We calculated the band gap and density of 12 crystals with the zinc-blende structure. The method was SCAN+rVV10. The calculations ran in VASP. The mean atomic mass comes from the formula alone. No calculation was needed for it.

| crystal | band gap (eV) | density (g/cm³) | mean atomic mass (u) |
|---|---|---|---|
| HgS | 0.00 | 7.58 | 116 |
| InBi | 0.00 | 7.23 | 162 |
| InN | 0.00 | 6.89 | 64 |
| CdTe | 0.98 | 5.81 | 120 |
| ZnTe | 1.66 | 5.77 | 96 |
| InAs | 0.00 | 5.62 | 95 |
| CdSe | 0.92 | 5.60 | 96 |
| CdS | 1.46 | 4.79 | 72 |
| TiN | 0.00 | 4.29 | 31 |
| ZnS | 2.70 | 4.21 | 49 |
| AsS | 0.00 | 3.52 | 53 |
| ScN | 2.77 | 3.38 | 29 |

The density and the mean atomic mass tend to rise together. There may be exceptions. Not every pair follows the trend. For InN, the density is 6.89 g/cm³ and the mean atomic mass is 64 u. For CdSe, they are 5.60 g/cm³ and 96 u. So InN has the higher density but the lower mean atomic mass. Compare CdSe with InN. CdSe has the heavier atoms. But its volume per atom is 28.396 Å³, while that of InN is 15.515 Å³. Because density is mass over volume, the larger volume makes CdSe the less dense crystal.